Density of states near the Fermi level and density computed for a set of crystals of space group Pmmn

Using PBE in CP2K 2026.2, we computed the density of states near the Fermi level and density of 11 crystals of space group Pmmn. The table summarizes these results. Unlike the other columns, the mean atomic mass comes from the formula.

| crystal | DOS within 0.2 eV of the Fermi level (states/eV per atom) | density (g/cm³) | mean atomic mass (u) |
|---|---|---|---|
| NiSi | 0.3 | 6.1 | 43.39 |
| Nb2SiC | 0.6 | 6.5 | 56.48 |
| InAs | 0.4 | 6.7 | 94.87 |
| ZrVN2 | 0.5 | 6.8 | 42.55 |
| HfTiC2 | 0.1 | 9.1 | 62.59 |
| Ag3Sn | 0.3 | 9.3 | 110.58 |
| HfTiN2 | 0.4 | 9.9 | 63.59 |
| Ru3Sb | 1.0 | 11.3 | 106.24 |
| OsB2 | 0.2 | 12.8 | 70.62 |
| CuAu | 0.3 | 14.3 | 130.26 |
| PtIr3 | 1.1 | 21.8 | 192.94 |

Among these crystals, the density is highest for PtIr3 (21.8 g/cm³). It is lowest for NiSi (6.1 g/cm³). We observe a positive trend between the mean atomic mass and the density. Exceptions may occur.

Compare Ag3Sn with OsB2. The mean atomic mass is higher for Ag3Sn (110.58 u against 70.62 u). The density is lower for Ag3Sn (9.3 g/cm³ against 12.8 g/cm³). Although its atoms are heavier, Ag3Sn is less dense than OsB2. Its atoms take up more room, at 19.817 Å³ against 9.189 Å³ per atom. Density equals mean atomic mass over volume per atom. The larger volume of Ag3Sn fully accounts for its lower density. PBE usually gives volumes slightly larger than measured. Densities are therefore slightly too low.